Results for maximum shift of a host atom, defect formation energy and outward shift of the neighbours of point defects in crystals that contain gallium

Calculated values of the maximum shift of a host atom, defect formation energy and outward shift of the neighbours are given below for 14 point defects in crystals that contain gallium. They were obtained with MACE-MPA-0, using MACE 0.3.16.

| crystal | crystal structure | defect | max. shift of a host atom (Å) | defect formation energy (eV) | mean outward shift of neighbours (Å) |
|---|---|---|---|---|---|
| CsGaS2 | C2/c | S vacancy, cell of 31 atoms | 0.3 | 2.423 | -0.212 |
| Al4Ga4As5P3 | Pm | Ga vacancy (site 4 of 4), cell of 31 atoms | 0.4 | 3.436 | -0.187 |
| Ga4InP5 | R3m | Ga vacancy (site 3 of 4), cell of 29 atoms | 0.2 | 3.034 | -0.109 |
| Al2Ga4InSb7 | Cm | Al-on-Sb antisite (site 5 of 7), cell of 28 atoms | 0.1 | 1.188 | -0.106 |
| Ga7InN8 | P3m1 | N vacancy (site 7 of 8), cell of 47 atoms | 0.1 | 3.377 | -0.091 |
| AlGa2InO6 | Cm | Al-on-Ga antisite (4-fold site), cell of 30 atoms | 0.1 | -2.503 | -0.075 |
| AlGaO3 | R-3 | Al-on-Ga antisite, cell of 40 atoms | 0.1 | -2.832 | -0.054 |
| Ga6Sb2AsP3 | C2 | P-on-Ga antisite (site 2 of 3), cell of 48 atoms | 0.1 | 1.760 | -0.047 |
| Ga2In3As3P2 | R3m | P-on-Ga antisite (next to 4 As), cell of 30 atoms | 0.1 | 2.008 | -0.014 |
| Li2Ga2SiGe | P-4m2 | Ga-on-Si antisite, cell of 24 atoms | 0.0 | -0.298 | 0.030 |
| Sr2GaSbO6 | I4/m | Sb vacancy, cell of 39 atoms | 0.2 | 10.510 | 0.096 |
| GaInO3 | R32 | In vacancy, cell of 39 atoms | 0.3 | 6.991 | 0.125 |
| GaBP2 | R3m | Ga-on-P antisite (next to 3 B and 1 Ga), +1.6% biaxial strain in the (0001) plane, cell of 28 atoms | 0.2 | 0.504 | 0.127 |
| Al2Ga3InN6 | Cm | Ga vacancy (site 1 of 3), cell of 35 atoms | 0.5 | 6.268 | 0.302 |

Among the crystals listed, the Ga vacancy in Al2Ga3InN6 has the largest outward shift of the neighbours, at 0.302 Å, whereas the smallest outward shift of the neighbours, -0.212 Å, belongs to the S vacancy in CsGaS2. When the entries are compared, no systematic connection is found between the outward shift of the neighbours and the defect formation energy. Although the In vacancy in GaInO3 and the Ga-on-P antisite in GaBP2 hardly differ in the outward shift of the neighbours, at 0.125 Å and 0.127 Å, a clear difference is seen in the defect formation energy, at 6.991 eV and 0.504 eV. In each case the defect is neutral, and the energy is calculated for atoms exchanged with the pure elements.